# Computed density of states near the Fermi level, substitution energy and distance to the site's neighbours of scandium-doped crystals

This table lists density of states near the Fermi level, substitution energy and distance to the site's neighbours for 13 scandium-doped crystals. All values were calculated with PBE in VASP.

```
crystal    crystal structure                      defect  DOS within 0.4 eV of the Fermi level (states/eV per atom)  substitution energy (eV)  mean distance to neighbours (Å)
YCu4Au                 F-43m  Sc-doped, cell of 24 atoms                                                        0.5                      0.19                             2.94
ZrHfTiN3                P3m1  Sc-doped, cell of 24 atoms                                                        0.3                     −0.61                             2.26
Al3PN2                  P3m1  Sc-doped, cell of 36 atoms                                                        0.1                     −1.28                             2.17
Zr3TiN4                 R-3m  Sc-doped, cell of 32 atoms                                                        0.3                     −0.53                             2.26
ZrHf                 WC type  Sc-doped, cell of 36 atoms                                                        1.0                     −0.11                             3.19
TiSi                    Cmmm  Sc-doped, cell of 32 atoms                                                        0.6                      0.27                             2.82
CaPt2            cubic Laves  Sc-doped, cell of 24 atoms                                                        0.6                      0.21                             3.19
TiAl6W                P4/mmm  Sc-doped, cell of 32 atoms                                                        0.4                      0.28                             2.84
ZrN                rock salt  Sc-doped, cell of 32 atoms                                                        0.3                     −0.61                             2.28
LaCeTa2S2               P4mm  Sc-doped, cell of 24 atoms                                                        1.3                      0.34                             2.73
HfTi3Si4                  Pm  Sc-doped, cell of 32 atoms                                                        0.4                      0.09                             2.70
Ta2Si                 I4/mcm  Sc-doped, cell of 24 atoms                                                        0.6                      0.00                             3.05
HfN                rock salt  Sc-doped, cell of 32 atoms                                                        0.3                     −0.84                             2.27
```

The substitution energy ranges from −1.28 eV for Sc-doped Al3PN2 to 0.34 eV for Sc-doped LaCeTa2S2. The densities of states near the Fermi level mostly follow the substitution energies. A crystal with a higher substitution energy usually has a higher density of states near the Fermi level. Sc-doped TiAl6W and Sc-doped ZrHf run against this tendency. The substitution energy of Sc-doped TiAl6W is higher, at 0.28 eV against −0.11 eV. Yet its density of states near the Fermi level is lower, at 0.4 states/eV per atom against 1.0 states/eV per atom. The 5 crystals that contain nitrogen have a mean substitution energy of −0.77 eV. The others have a mean of 0.16 eV. All defects are neutral. Their energies refer to atoms exchanged with the pure elements.